### Computed band gap and mean nearest-neighbour distance for a set of films that contain tellurium

The table lists the band gap and mean nearest-neighbour distance of 12 films that contain tellurium, calculated with PBEsol in CP2K 2026.2.

| crystal | crystal structure | film | band gap (eV) | mean nearest-neighbour distance (Å) |
|---|---|---|---|---|
| PtTeSe(11-20) | P3m1 | 9.8 Å | 0.0 | 2.512 |
| Ge4SnTe2S3(11-20) | R3m | 4.0 Å | 1.1 | 2.546 |
| NiCuTe2(10-10) | – | 7 Å, Te at the surface | 0.0 | 2.584 |
| RuTe2(001) | Pa-3 | 6.4 Å | 0.3 | 2.594 |
| GeSnTeSe(11-20) | R3m | 4.2 Å | 0.8 | 2.692 |
| PdTe(11-20) | NiAs type | 8.3 Å | 0.0 | 2.717 |
| Sc2GeTe4(100) | I-4m2 | 5.9 Å | 0.7 | 2.777 |
| GeSb2Te2Se2(10-11) | R-3m | 3.5 Å | 0.0 | 2.779 |
| GeTe(11-20) | R3m | 12.5 Å | 0.6 | 2.832 |
| SnPbTeS(100) | Pmmn | 6.5 Å | 0.0 | 2.871 |
| CdGeTe2(100) | – | 12 Å, Cd at the surface | 0.0 | 2.907 |
| InTlTe2(101) | I4/mcm | 10.9 Å | 0.5 | 2.925 |

Of all entries, InTlTe2(101) has the largest mean nearest-neighbour distance, at 2.925 Å, and PtTeSe(11-20) the smallest, at 2.512 Å. Band gap does not follow mean nearest-neighbour distance in any clear way across these crystals. Sc2GeTe4(100) and GeSb2Te2Se2(10-11) have nearly the same mean nearest-neighbour distance (2.777 Å and 2.779 Å) but clearly different band gap (0.7 eV and 0.0 eV).